Density of states near the Fermi level and mean nearest-neighbour distance of sheets that contain oxygen

Here are calculated values for 11 sheets that contain oxygen, covering density of states near the Fermi level and mean nearest-neighbour distance, obtained with rev-vdW-DF2 using VASP 6.6.1.

```
crystal                         form  DOS within 0.2 eV of the Fermi level (states/eV per atom)  mean nearest-neighbour distance (Å)
CuO2                    single layer                                                        1.6                                 1.93
IrO2     parallel, O over a deeper O                                                        0.9                                 2.03
CoO2                    single layer                                                        0.8                                 1.87
NiSO          turned 180°, O over Ni                                                        0.4                                 2.05
GaCuO2                  single layer                                                        0.4                                 1.90
ReWO6                   single layer                                                        0.4                                 1.82
TaMoO4                  single layer                                                        0.3                                 2.05
CuPbO2                  single layer                                                        0.2                                 2.05
CuSn3O4                 single layer                                                        0.2                                 2.06
CuSn2O3                     2 layers                                                        0.2                                 2.15
In2O         turned 180°, In over In                                                        0.1                                 2.43
```

The mean nearest-neighbour distance spans from 1.82 Å for ReWO6 up to 2.43 Å for In2O. The mean nearest-neighbour distance and the density of states near the Fermi level broadly run against each other here: where the first is larger, the second is usually lower. This does not hold for CuO2 and ReWO6: the mean nearest-neighbour distance of CuO2 is larger (1.93 Å compared with 1.82 Å), but its density of states near the Fermi level is higher, 1.6 states/eV per atom against 0.4 states/eV per atom. IrO2 and CuPbO2 are close in mean nearest-neighbour distance (2.03 Å compared with 2.05 Å) while their density of states near the Fermi level values, 0.9 states/eV per atom and 0.2 states/eV per atom, are well apart.